Listed here are 8 crystals of space group P3m1 with their minimum direct gaps, calculated at the PBE level using Quantum ESPRESSO 7.5. All structures had first been relaxed using PBEsol. The mean atomic mass in the table is not a result of the calculations but follows from the chemical formula.

| crystal | minimum direct gap (eV) | mean atomic mass (u) |
|---|---|---|
| SiC7 | 3.17 | 14.02 |
| HfSi4C5 | 1.39 | 35.09 |
| Al2B2PN3 | 1.29 | 18.57 |
| Ti2Si3C5 | 1.24 | 24.00 |
| YAl3Ga2N6 | 1.17 | 32.78 |
| Y3Sc2InN6 | 1.00 | 46.29 |
| GaIn2BN4 | 0.47 | 45.78 |
| AlIn3N4 | 0.26 | 53.43 |

As a tendency, the mean atomic mass and the minimum direct gap run in opposite directions: the crystals whose mean atomic mass is higher mostly have a minimum direct gap that is smaller. The tendency does not hold for HfSi4C5 and Ti2Si3C5. The mean atomic mass is 35.09 u for HfSi4C5 and 24.00 u for Ti2Si3C5, so it is higher for HfSi4C5, whereas the minimum direct gap of HfSi4C5 (1.39 eV) is larger than that of Ti2Si3C5 (1.24 eV).